## Computed minimum direct gaps of selected crystals that contain sulfur

The table lists the minimum direct gaps of 15 crystals that contain sulfur, as calculated at the r2SCAN level with GPAW. Structural relaxation had been performed with r2SCAN+D3(BJ) before the calculations reported here. The column for the mean atomic mass is given by the formula and does not depend on the calculations.

```
crystal     structure  minimum direct gap (eV)  mean atomic mass (u)
HfPtSe2S2          Pm                    0.966                 99.27
WSeS               Pm                    1.355                 98.29
In2SeS           P3m1                    1.010                 85.17
Sn2Se3S        P2_1/m                    1.119                 84.40
HfS2        CdI2 type                    2.209                 80.87
Ga2In2Se3S         Cm                    1.093                 79.76
W3MoS8            R3m                    1.861                 75.33
CuBiSCl2         Cmcm                    0.791                 75.10
NbSeSBr2         C2/m                    1.232                 72.75
HfSnS4          P-3m1                    2.055                 70.91
TiSnSeS3         P3m1                    0.397                 56.95
AsS              C2/c                    2.041                 53.49
MoS2         P6_3/mmc                    1.740                 53.36
GaS          P6_3/mmc                    2.308                 50.89
MnS2              P-1                    0.434                 39.69
```

The extremes of the minimum direct gap are given by GaS with 2.308 eV at the upper end and by TiSnSeS3 with 0.397 eV at the lower end. For the crystals listed, the mean atomic mass does not follow the minimum direct gap in any evident way. The mean minimum direct gap is 1.025 eV for the 7 crystals that contain selenium and 1.680 eV for those that do not.